Crystals that contain nitrogen and their volume per atom and minimum optical phonon frequency

Set out below are the volume per atom and minimum optical phonon frequency of 7 crystals that contain nitrogen. Every value was calculated with Quantum ESPRESSO 7.5, using PBE.

| crystal | structure | volume per atom (Å³) | min. optical phonon at Γ (cm⁻¹) |
|---|---|---|---|
| GaInB2N4 | P-42m | 9.382 | 176 |
| ScBN2 | R3m | 10.090 | 137 |
| Sc4AlN5 | I4/mmm | 10.982 | -87 |
| Al2In3BN6 | P31m | 12.264 | 137 |
| LaSc2AlN4 | P2/m | 12.906 | -164 |
| In3BN4 | P3m1 | 13.557 | -306 |
| CdSiSbN | P3m1 | 21.689 | 66 |

Of the crystals in the table, CdSiSbN has the largest volume per atom, at 21.689 Å³, and GaInB2N4 the smallest, at 9.382 Å³. A larger volume per atom tends to go with a lower minimum optical phonon frequency in this table. Compare CdSiSbN with LaSc2AlN4. With 21.689 Å³ against 12.906 Å³, CdSiSbN has a larger volume per atom, yet its minimum optical phonon frequency of 66 cm⁻¹ is higher than the -164 cm⁻¹ of LaSc2AlN4. The 4 crystals that contain boron have a mean volume per atom of 11.323 Å³, the remainder one of 15.192 Å³. Where a phonon frequency in the table is negative, it stands for an imaginary frequency. Such a frequency means that the crystal is not stable in the structure considered.